Here we collect 6 crystals of space group P4/mmm that contain mercury and their lattice parameter a and Fermi velocity. Every value was calculated with LDA, using VASP.

```
crystal   a (Å)  mean Fermi velocity (×10⁵ m/s)
CdHgO2     3.35                            3.73
NiCu2Hg    3.69                            5.81
ZnHgSeS    3.76                            7.00
HgCdTe2    4.21                            7.16
MgHgTeSe   4.04                            7.79
HgPd       2.99                            9.92
```

There is no clear pattern linking the lattice parameter a to the Fermi velocity in this table. In terms of lattice parameter a, HgPd sits at the low end with 2.99 Å and HgCdTe2 at the high end with 4.21 Å.